# Record of elastic constant C12 and shear modulus for crystals of space group I4/mmm

Runs in UPET with PET-OMAD-S gave the elastic constant C12 and shear modulus of the 12 crystals of space group I4/mmm listed in the table.

```
crystal	C12 (GPa)	shear modulus (GPa)
Ta3Pt4	278	72.31
NbNi3	176	98.61
ScZr2C3	164	120.54
Ga3InN4	152	120.85
Ba3Mo2O7	92	64.06
Ga4Ag3	61	7.08
Cd2SnSe3	58	26.77
SrPd2Si2	54	44.62
MgPb2SeS2	52	16.71
CaNi2As2	39	36.02
KLiO	26	8.52
Ca2CdH6	9	10.97
```

At the top of the range for shear modulus stood Ga3InN4 with 120.85 GPa, and at the bottom stood Ga4Ag3 with 7.08 GPa. Crystals with a higher shear modulus mostly had a higher elastic constant C12 as well. Against this tendency, the elastic constant C12 of CaNi2As2 (39 GPa) was lower than that of Ga4Ag3 (61 GPa), even though CaNi2As2 had the higher shear modulus (36.02 GPa against 7.08 GPa).